### Crystals of space group P6/mmm: computed elastic constant C44, bulk modulus, transverse speed of sound and formation energy

This entry collects elastic constant C44, bulk modulus, transverse speed of sound and formation energy of 8 crystals of space group P6/mmm, each obtained with PBEsol in VASP 6.6.1.

```
crystal   C44 (GPa)  bulk modulus (GPa)  transverse speed of sound (km/s)  formation energy (eV/atom)
BaPd5            59               122.5                              2.23                      -0.318
Hf3AlB8         211               249.2                              4.73                      -0.784
WSe3             13                61.6                              2.38                       0.202
ThZn2            42                85.6                              2.01                      -0.266
LaMg2Al3         40                59.7                              3.41                      -0.177
SrCu5            45                94.4                              2.23                      -0.043
Na2Tl             3                16.3                              1.19                      -0.069
In2Ni3Sb         51               123.1                              2.35                      -0.201
```

A higher bulk modulus generally goes with a higher elastic constant C44 across these crystals. WSe3 and LaMg2Al3 go against this tendency: WSe3 has the higher bulk modulus (61.6 GPa against 59.7 GPa), yet its elastic constant C44 is lower (13 GPa against 40 GPa). The elastic constants C44 span 3 GPa (Na2Tl) to 211 GPa (Hf3AlB8).